**Exercise: elastic constant C13, band gap and shear modulus for crystals of space group P4/mmm that contain oxygen**

The table holds calculated elastic constant C13, band gap and shear modulus for 10 crystals of space group P4/mmm that contain oxygen. The method was PBE, and the program was VASP 6.6.1.

| crystal | C13 (GPa) | band gap (eV) | shear modulus (GPa) |
|---|---|---|---|
| TaAlPb2O6 | 111.64 | 1.6 | 102.0 |
| LiLaTi2O6 | 122.17 | 2.0 | 84.9 |
| BaZr2PbO6 | 83.22 | 3.2 | 82.7 |
| La2AlRuO6 | 119.66 | 0.0 | 74.0 |
| Mg2ZrSnO6 | 79.02 | 0.8 | 68.4 |
| ZrGe2SnO6 | 85.76 | 1.5 | 67.9 |
| CaTiTeO2 | 20.39 | 0.7 | 47.8 |
| Rb2Sn2O5 | 30.10 | 0.0 | 35.2 |
| NaInO | 18.94 | 0.0 | 33.6 |
| Ba2ZnHgO4 | 22.49 | 0.0 | 22.3 |

Sort the crystals by shear modulus. The band gap then mostly grows as well. So a higher shear modulus tends to mean a larger band gap. Not every pair follows the trend. Take La2AlRuO6 and CaTiTeO2, with a shear modulus of 74.0 GPa and 47.8 GPa. The band gap values are 0.0 eV and 0.7 eV. So the band gap of La2AlRuO6 is smaller, against the trend. On average, the band gap is 1.8 eV for the crystals that contain zirconium, of which there are 3. It is 0.6 eV for the rest.